The table lists minimum direct gaps for 9 crystals that contain tungsten, calculated with HSE06@PBE in GPAW. Structural relaxation was done beforehand, with PBEsol. The column for mean atomic mass is taken from the formula, not from the calculations.

```json
[
  {"crystal": "WPbO5", "structure": "I4mm", "mean atomic mass (u)": 67.3, "minimum direct gap (eV)": 2.6},
  {"crystal": "BaWO4", "structure": "I4_1/a", "mean atomic mass (u)": 64.2, "minimum direct gap (eV)": 6.5},
  {"crystal": "ZrAg2WO6", "structure": "R-3", "mean atomic mass (u)": 58.7, "minimum direct gap (eV)": 3.4},
  {"crystal": "W2TeO9", "structure": "P-3m1", "mean atomic mass (u)": 53.3, "minimum direct gap (eV)": 3.7},
  {"crystal": "WTeO6", "structure": "P4/mbm", "mean atomic mass (u)": 50.9, "minimum direct gap (eV)": 2.0},
  {"crystal": "WMoO6", "structure": "Cmcm", "mean atomic mass (u)": 47.0, "minimum direct gap (eV)": 1.5},
  {"crystal": "WMoO6", "structure": "P4cc", "mean atomic mass (u)": 47.0, "minimum direct gap (eV)": 2.5},
  {"crystal": "KNbWO6", "structure": "Imma", "mean atomic mass (u)": 45.8, "minimum direct gap (eV)": 4.7},
  {"crystal": "Na2WO4", "structure": "spinel", "mean atomic mass (u)": 42.0, "minimum direct gap (eV)": 6.7}
]
```

Knowing the minimum direct gap of a crystal in this table tells little about its mean atomic mass. No crystal here exceeds the minimum direct gap of Na2WO4, which is 6.7 eV, and none falls below that of WMoO6 (Cmcm), which is 1.5 eV.